Sheets that contain tellurium: minimum direct gap and electron affinity

The table below gives the minimum direct gap and electron affinity of 14 sheets that contain tellurium, calculated with PBEsol+D3(BJ) in GPAW 26.7.0. The crystal structures were relaxed beforehand with a different method, PBE+D3(BJ).

\begin{tabular}{lrrr}
\hline
crystal & form & minimum direct gap (eV) & electron affinity (eV) \\
\hline
Sb2Te2O & single layer & 1.03 & 3.541 \\
Ga3Te2Se & 2 layers & 1.34 & 3.827 \\
InCuTe2 & 2 layers & 0.44 & 3.843 \\
Sb2Te3 & single layer & 1.00 & 4.005 \\
GaTe & 4 layers & 0.87 & 4.032 \\
GaTeCl & 2 layers & 2.26 & 4.043 \\
InTe & 2 layers & 0.99 & 4.132 \\
Bi2Sb4Te6Se3 & single layer & 1.05 & 4.191 \\
Bi4Sb2Te9 & 2 layers & 0.53 & 4.246 \\
BiSbTe3 & 3 layers & 0.36 & 4.287 \\
Bi2Te3 & 2 layers & 0.60 & 4.289 \\
BiSb3Te6 & single layer & 0.92 & 4.312 \\
Bi3SbTe6 & single layer & 1.12 & 4.385 \\
Bi2TeSe2 & single layer & 1.31 & 4.592 \\
\hline
\end{tabular}

The largest electron affinity in the table belongs to Bi2TeSe2, at 4.592 eV, and the smallest to Sb2Te2O, at 3.541 eV. The electron affinity and the minimum direct gap of these crystals do not follow each other in any clear way. The 7 crystals that contain bismuth have a mean electron affinity of 4.329 eV. For the others the mean is 3.918 eV.